# Table of volume per atom and density for crystals that contain zinc

This table gives 14 crystals that contain zinc with their volume per atom and density, calculated in VASP with r2SCAN. The mean atomic mass is fixed by the formula and is not a result of the runs.

| crystal | structure | volume per atom (Å³) | mean atomic mass (u) | density (g/cm³) |
|---|---|---|---|---|
| MgZnSn2O4 | Pmmm | 13.62 | 48.9 | 5.959 |
| ZnSiSb2 | I-42d | 27.52 | 84.2 | 5.083 |
| ZnHg2Te2S | P3m1 | 29.88 | 125.6 | 6.983 |
| ZnSn2Te3 | P-3m1 | 29.18 | 114.3 | 6.502 |
| MgZnO2 | P4/nmm | 9.52 | 30.4 | 5.304 |
| ZnCuTeS | R3m | 22.14 | 72.1 | 5.411 |
| Zn3Al | Cu3Au type | 14.89 | 55.8 | 6.221 |
| ZnGeCS | P3m1 | 15.17 | 45.5 | 4.983 |
| ZnCd3O4 | Cmmm | 12.39 | 58.3 | 7.820 |
| MgZn2CdO4 | Amm2 | 13.49 | 41.4 | 5.101 |
| Zn2TeS | R3m | 23.97 | 72.6 | 5.030 |
| ZnBePb2As4 | Ama2 | 24.97 | 98.6 | 6.555 |
| ZnSnSbAs | I2_12_12_1 | 28.37 | 95.2 | 5.572 |
| Zn6PbS7 | R3m | 21.20 | 58.9 | 4.610 |

A larger volume per atom generally goes with a higher mean atomic mass here, though not in every case. Compare ZnGeCS and ZnCd3O4. ZnGeCS has a larger volume per atom (15.17 Å³ vs 12.39 Å³), but its mean atomic mass is lower: 45.5 u vs 58.3 u.